For 13 crystals of space group Fm-3m I calculated the effective hole mass and band gap with PBE, using CP2K 2026.2. The results are in the table. I did not relax the structures with the method used for these numbers. They were relaxed with r2SCAN first.

| crystal | hole mass (mₑ) | band gap (eV) |
|---|---|---|
| Ba2ZrHfO6 | 1.2 | 3.3 |
| Sr2ZrPbO6 | 1.3 | 2.7 |
| HfTiSn2O6 | 0.4 | 1.8 |
| Sr2ZrHfO6 | 1.2 | 3.5 |
| Sr2HfPbO6 | 1.3 | 2.7 |
| Ba2TiSnO6 | 1.1 | 2.8 |
| Li8I7Cl | 0.7 | 3.8 |
| Ba2ZrTiO6 | 1.1 | 2.3 |
| CsTlCl3 | 0.6 | 1.0 |
| Ca2ZrHfO6 | 1.3 | 3.5 |
| Ba2ZrPbO6 | 1.3 | 2.3 |
| ZrHfPb2O6 | 0.5 | 2.4 |
| LiScAg2Cl6 | 1.4 | 1.6 |

In this set, knowing the band gap of a crystal tells me little about its effective hole mass. I get the largest effective hole mass for LiScAg2Cl6, at 1.4 mₑ, and the smallest effective hole mass for HfTiSn2O6, at 0.4 mₑ. Taking only the 3 crystals that contain strontium, I get a mean effective hole mass of 1.3 mₑ, against 1.0 mₑ for all other entries.